Here we look at 6 films with (101) faces that contain oxygen. Their mean nearest-neighbour distance, electron affinity, surface energy and minimum direct gap were calculated with r2SCAN+rVV10 in the unnamed code and are given in the table.

```
crystal,crystal structure,film,mean nearest-neighbour distance (Å),electron affinity (eV),surface energy (J/m²),minimum direct gap (eV)
Ba3Lu2O6(101),I4/mmm,8.4 Å,2.24,1.3,0.9,3.00
Ba3Sc2O6(101),I4/mmm,8.1 Å,2.19,1.2,0.9,3.17
YVO4(101),I4_1/a,9.1 Å,1.80,3.0,1.3,3.46
ZrSiO4(101),I4_1/a,12.9 Å,1.72,2.0,2.0,4.10
HfGeO4(101),I4_1/a,13.2 Å,1.82,2.4,2.1,4.18
BeO(101),P4_2/mnm,11.6 Å,1.57,1.3,2.1,6.17
```

On the whole, the minimum direct gap goes up with the surface energy: where the surface energy is higher, the minimum direct gap tends to be larger too.